### Computed values for crystals that contain zinc: band gap, formation energy and mean nearest-neighbour distance

The following table contains the band gap, formation energy and mean nearest-neighbour distance of 21 crystals that contain zinc. None of the values are measured. They were obtained from calculations with r2SCAN in GPAW 26.7.0. Unlike the other columns, the mean atomic mass is not calculated but is fixed by the chemical formula.

| crystal | band gap (eV) | mean atomic mass (u) | formation energy (eV/atom) | mean nearest-neighbour distance (Å) |
|---|---|---|---|---|
| ZnHg3TeSe2S (Amm2) | 0.00 | 123.09 | −0.3368 | 2.58 |
| MgZnSeS (P4/mmm) | 0.00 | 50.18 | −1.0784 | 2.62 |
| Zn3Sb2 (Pn-3m) | 0.00 | 87.93 | 0.0962 | 2.71 |
| TiZnIr2 (Heusler) | 0.00 | 124.42 | −0.7916 | 2.64 |
| TiZnPt2 (Heusler) | 0.00 | 125.85 | −0.8106 | 2.69 |
| Zn2Al3 (P-3m1) | 0.00 | 42.34 | 0.1504 | 2.57 |
| ZnCu2PbTe4 (Aem2) | 0.00 | 113.76 | −0.2291 | 2.62 |
| ZnRu2Ge (P4/mmm) | 0.00 | 85.04 | −0.1245 | 2.58 |
| Zn3AsP (Cmme) | 0.00 | 60.41 | −0.0606 | 2.46 |
| ZnPtSn2 (P-3m1) | 0.00 | 124.47 | −0.3252 | 2.67 |
| BaZn (CsCl type) | 0.00 | 101.36 | −0.1461 | 3.55 |
| Zn2Cu4GeSnSe8 (C2) | 0.16 | 75.50 | −0.4558 | 2.42 |
| ZnCu2SnSe3S (P1) | 0.20 | 72.52 | −0.5045 | 2.37 |
| ZnAlSbS (R3m) | 0.27 | 61.55 | −0.5643 | 2.42 |
| Zn3MoN4 (P2_1) | 0.57 | 43.51 | −0.2083 | 1.87 |
| ZrZnCu2Se3S (P1) | 1.09 | 69.08 | −0.8247 | 2.37 |
| ZnO (zinc blende) | 1.14 | 40.69 | −1.6234 | 1.97 |
| ZnCd3Te4 (Amm2) | 1.19 | 114.13 | −0.5535 | 2.74 |
| ZnSiAsP (Cc) | 1.43 | 49.84 | −0.3431 | 2.31 |
| ZnGa2Se4 (I-4) | 2.04 | 74.39 | −0.7764 | 2.43 |
| ZnCd2Br4F2 (P4/mmm) | 2.05 | 71.98 | −1.4549 | 2.34 |

A larger mean nearest-neighbour distance usually goes together with a higher mean atomic mass in this table. Not every pair follows this rule. With 2.62 Å against 2.42 Å, MgZnSeS has a larger mean nearest-neighbour distance than Zn2Cu4GeSnSe8, but its mean atomic mass is lower: 50.18 u compared with 75.50 u.

In this set, BaZn stands at the top in mean nearest-neighbour distance, with 3.55 Å, and Zn3MoN4 at the bottom, with 1.87 Å. A similar mean nearest-neighbour distance does not guarantee a similar mean atomic mass. For ZnHg3TeSe2S the two values are 2.58 Å and 123.09 u, and for MgZnSeS they are 2.62 Å and 50.18 u.

Calculations of this kind do not show whether all of these crystals can be made, and some of them exist only on paper.